For 6 crystals that contain aluminium, PBEsol+SOC calculations in FLEUR yield the Fermi velocity and density of states near the Fermi level shown in the table. We relax all structures with PBEsol before these calculations. The mean atomic mass does not come from the calculations. It follows directly from the formula.

| crystal | mean Fermi velocity (×10⁵ m/s) | mean atomic mass (u) | DOS within 0.2 eV of the Fermi level (states/eV per atom) |
|---|---|---|---|
| LiAlAg2 (Heusler) | 12.15 | 62.4 | 0.27 |
| Al2Au (antifluorite) | 10.31 | 83.6 | 0.29 |
| Al2Pt (antifluorite) | 9.54 | 83.0 | 0.39 |
| LiAlPtSn (F-43m) | 6.46 | 86.9 | 0.25 |
| LiAl (Fd-3m) | 5.39 | 17.0 | 0.18 |
| NbAl3 (I4/mmm) | 2.86 | 43.5 | 0.16 |

Al2Pt tops the table in density of states near the Fermi level with 0.39 states/eV per atom. NbAl3 sits at the bottom with 0.16 states/eV per atom. In general, where the Fermi velocity is higher, the density of states near the Fermi level is higher too. Compare LiAlAg2 and Al2Pt. The Fermi velocity of LiAlAg2 is higher, 12.15 ×10⁵ m/s against 9.54 ×10⁵ m/s, yet its density of states near the Fermi level of 0.27 states/eV per atom is lower than the 0.39 states/eV per atom of Al2Pt.